Distance to the site's neighbours, substitution energy and change in volume per atom of carbon-doped crystals

Here we compare 19 carbon-doped crystals. For each, the table gives the distance to the site's neighbours, substitution energy and change in volume per atom. These were calculated with SevenNet-l3i5+D3(BJ), using SevenNet 0.13.0.

| crystal | crystal structure | defect | mean distance to neighbours (Å) | substitution energy (eV) | change in volume (%) |
|---|---|---|---|---|---|
| SrTiO3 | cubic perovskite | C-doped, cell of 40 atoms | 1.9532 | 7.77 | 0.6 |
| GaAl3N4 | Pm-3m | C-doped, cell of 32 atoms | 2.0241 | 3.70 | 0.2 |
| InAlN2 | P3m1 | C-doped, cell of 48 atoms | 2.2238 | 3.59 | 0.6 |
| YSc4GaN6 | P2/m | C-doped, cell of 24 atoms | 2.2567 | 3.46 | 0.8 |
| Ca3BN3 | P4/mmm | C-doped, cell of 28 atoms | 1.4434 | 3.44 | 1.2 |
| Ge5SnN8 | R-3m | C-doped, cell of 28 atoms | 2.0025 | 2.06 | 0.4 |
| ScIn3N4 | P3m1 | C-doped, cell of 32 atoms | 2.1491 | 3.47 | 0.5 |
| AlN | wurtzite | C-doped, +2.4% biaxial strain in the (0001) plane, cell of 48 atoms | 1.9545 | 4.46 | -0.1 |
| Ga4InN5 | I-4 | C-doped, cell of 30 atoms | 1.9582 | 2.71 | 0.5 |
| Ga4As2PN | I-4 | C-doped, cell of 32 atoms | 1.9896 | 0.93 | 0.1 |
| Y2Sc3N5 | C2/m | C-doped, cell of 30 atoms | 2.3588 | 3.42 | 0.6 |
| GaN | zinc blende | C-doped, cell of 32 atoms | 1.9342 | 2.83 | 0.2 |
| Si3Ge3N8 | R3 | C-doped, cell of 28 atoms | 1.8265 | 2.88 | 1.3 |
| B3PN2 | R32 | C-doped, cell of 36 atoms | 1.4918 | 2.50 | -2.3 |
| InSe | P6_3/mmc | C-doped, cell of 32 atoms | 2.0931 | 4.42 | -2.6 |
| Sc3Al2N5 | R-3m | C-doped, cell of 40 atoms | 2.1429 | 3.47 | 0.7 |
| Ga3P2N | P3m1 | C-doped, cell of 24 atoms | 2.0421 | 1.37 | -0.5 |
| BaSi6N8 | Imm2 | C-doped, cell of 30 atoms | 1.7461 | 3.92 | 0.6 |
| Si3N4 | P31c | C-doped, cell of 28 atoms | 1.7959 | 3.94 | 0.9 |

The highest substitution energy in the table is that of C-doped SrTiO3. The lowest is that of C-doped Ga4As2PN. For these crystals, the substitution energy and the change in volume per atom appear unrelated. Split the table into two groups. The 3 crystals that contain phosphorus average 1.60 eV in substitution energy. The rest average 3.72 eV. Each defect is neutral. The reference for its energy is exchange of atoms with the pure elements.